Here are calculated formation energy and density of states near the Fermi level for 9 crystals that contain platinum. The calculations were done with LDA in Quantum ESPRESSO. I took the mean atomic mass straight from the formula, not from the calculations.

```
crystal	structure	formation energy (eV/atom)	mean atomic mass (u)	DOS within 0.2 eV of the Fermi level (states/eV per atom)
Pt3Se4S2	Cm	-0.4557	107.2	0.192
PdPt3Si4	Pm	-0.7171	100.5	0.230
NiPtRuSi6	P3m1	-0.4458	58.2	0.256
LiMgPtSn	F-43m	-0.7201	86.3	0.264
ZnAl4Pt	I422	-0.3960	61.4	0.349
AgPtMo2	Pmm2	0.0616	123.7	0.577
Zr3Pt	P6_3/mmc	-0.4478	117.2	1.043
Pt9Re	P-6m2	0.0116	194.2	1.484
PdPt	P4/nmm	-0.0057	150.8	1.871
```

Formation energy ranges from -0.7201 eV/atom for LiMgPtSn up to 0.0616 eV/atom for AgPtMo2. I see a general tendency for a higher density of states near the Fermi level to go with a higher formation energy. One exception is LiMgPtSn: its density of states near the Fermi level is higher than that of Pt3Se4S2 (0.264 states/eV per atom against 0.192 states/eV per atom), yet its formation energy is lower (-0.7201 eV/atom against -0.4557 eV/atom).